This table gives band gap and electron affinity for 8 films with (010) faces, all values calculated with HSE06 in VASP. The calculations use structures relaxed earlier with PBEsol.

| crystal | crystal structure | film | band gap (eV) | electron affinity (eV) |
|---|---|---|---|---|
| CaH2(010) | Pnma | 5.3 Å | 3.944 | 1.0 |
| Lu3InN4(010) | C2/m | 8.3 Å | 1.266 | 2.7 |
| InBr(010) | Cmcm | 18.1 Å | 1.413 | 3.0 |
| CrF2(010) | P2_1/c | 9.3 Å | 1.581 | 3.2 |
| Ag2GeS3(010) | Cmc2_1 | 10.4 Å | 2.048 | 4.2 |
| Cu2SnS3(010) | Cc | 17.1 Å | 0.886 | 4.7 |
| Al2GaSb3(010) | Imm2 | 6.5 Å | 0.270 | 4.8 |
| ZrTiS4(010) | P2_1/m | 5.5 Å | 1.259 | 5.4 |

Among these crystals the band gap is largest for CaH2(010) (3.944 eV) and smallest for Al2GaSb3(010) (0.270 eV). The electron affinity broadly runs against the band gap: crystals whose band gap is larger mostly have a smaller electron affinity. Ag2GeS3(010) departs from this: its band gap is larger than that of Lu3InN4(010) (2.048 eV against 1.266 eV), yet its electron affinity is larger (4.2 eV against 2.7 eV).